The table collects calculated volume per atom and Fermi velocity for 20 crystals that contain sulfur. The method was PBE, and the program VASP.

<table>
<tr><th>crystal</th><th>structure</th><th>volume per atom (Å³)</th><th>mean Fermi velocity (×10⁵ m/s)</th></tr>
<tr><td>VS</td><td>NiAs type</td><td>13.3</td><td>3.5</td></tr>
<tr><td>FeS</td><td>zinc blende</td><td>15.2</td><td>4.2</td></tr>
<tr><td>Fe2TeS</td><td>P-6m2</td><td>16.7</td><td>2.4</td></tr>
<tr><td>ZrS</td><td>rock salt</td><td>17.9</td><td>7.7</td></tr>
<tr><td>NaVS2</td><td>P-3m1</td><td>18.3</td><td>0.8</td></tr>
<tr><td>CuS</td><td>P4_2/mmc</td><td>18.4</td><td>6.1</td></tr>
<tr><td>YZrS2</td><td>R-3m</td><td>19.4</td><td>7.2</td></tr>
<tr><td>ZrAgS2</td><td>R3m</td><td>19.6</td><td>4.6</td></tr>
<tr><td>CaCuS2</td><td>P4/mmm</td><td>20.2</td><td>6.7</td></tr>
<tr><td>NaS</td><td>NiAs type</td><td>20.6</td><td>4.1</td></tr>
<tr><td>GaCuSeS</td><td>P3m1</td><td>21.4</td><td>2.4</td></tr>
<tr><td>InAuSeS</td><td>R3m</td><td>21.4</td><td>5.2</td></tr>
<tr><td>PtTeS</td><td>P3m1</td><td>21.7</td><td>4.4</td></tr>
<tr><td>TbS</td><td>rock salt</td><td>22.0</td><td>1.0</td></tr>
<tr><td>MgCuSeS</td><td>P3m1</td><td>22.2</td><td>3.3</td></tr>
<tr><td>ErS</td><td>NiAs type</td><td>22.3</td><td>0.7</td></tr>
<tr><td>CuSbS2</td><td>R3m</td><td>22.7</td><td>4.2</td></tr>
<tr><td>ZnHgTeS</td><td>P4/mmm</td><td>23.5</td><td>7.5</td></tr>
<tr><td>Hg2TeS</td><td>P4/mmm</td><td>25.6</td><td>6.3</td></tr>
<tr><td>In2TeS</td><td>R-3m</td><td>26.9</td><td>6.8</td></tr>
</table>

The Fermi velocity and the volume per atom of these crystals do not appear to be related in any clear way. Dividing the table into the 3 crystals that contain zirconium and those that do not gives mean Fermi velocity values of 6.5 ×10⁵ m/s and 4.1 ×10⁵ m/s respectively. No crystal in the table exceeds ZrS in Fermi velocity, which reaches 7.7 ×10⁵ m/s there, and none falls below ErS, at 0.7 ×10⁵ m/s. The Fermi velocity of CaCuS2 (6.7 ×10⁵ m/s) is close to that of In2TeS (6.8 ×10⁵ m/s). Their volume per atom, however, differs clearly: 20.2 Å³ against 26.9 Å³.